Computed distance to the site's neighbours and substitution energy for aluminium-doped crystals

This table gives calculated distance to the site's neighbours and substitution energy for 17 aluminium-doped crystals. The calculations used r2SCAN+rVV10 and were run in the unnamed plane-wave code.

```
crystal      crystal structure                             defect  mean distance to neighbours (Å)  substitution energy (eV)
MgZn2Hg3O6                P3m1         Al-doped, cell of 36 atoms                             1.81                      -4.4
Ga2Te5                    I4/m         Al-doped, cell of 56 atoms                             2.64                      -0.3
Ti3Ga                 P6_3/mmc         Al-doped, cell of 24 atoms                             2.83                       0.3
NiSi                     P2_13         Al-doped, cell of 32 atoms                             2.45                      -1.1
ZnHgSn2Sb4                 I-4         Al-doped, cell of 32 atoms                             2.68                      -0.2
SnSb2Te2Se2                R3m         Al-doped, cell of 28 atoms                             2.47                      -0.1
GaS                   P6_3/mmc         Al-doped, cell of 32 atoms                             2.34                      -0.5
Fe                         fcc         Al-doped, cell of 27 atoms                             2.57                      -0.8
ScGa2InO6                   R3         Al-doped, cell of 40 atoms                             1.97                       1.7
Mg2Zn5O7                   R3m         Al-doped, cell of 42 atoms                             1.80                       0.0
GaAgO2                  Pna2_1         Al-doped, cell of 32 atoms                             1.76                      -3.0
Si9Sn                      R3m         Al-doped, cell of 40 atoms                             2.41                      -0.3
Pb2Bi2Te5                P-3m1         Al-doped, cell of 36 atoms                             2.59                       0.4
ZnH2O2                       –  Al-doped, sheet, cell of 45 atoms                             1.91                      -2.9
Y2CN2O2               P6_3/mmc         Al-doped, cell of 42 atoms                             1.69                       3.8
Pt2Bi2O7                 Fd-3m         Al-doped, cell of 44 atoms                             1.95                      -6.0
NiCu                    P4/mmm         Al-doped, cell of 32 atoms                             2.50                      -1.7
```

The highest substitution energy belongs to Al-doped Y2CN2O2 (3.8 eV), the lowest to Al-doped Pt2Bi2O7 (-6.0 eV). No clear relation between the distance to the site's neighbours and the substitution energy is apparent in this table.

All defects considered are neutral. Their energies are given for atoms exchanged with the pure elements.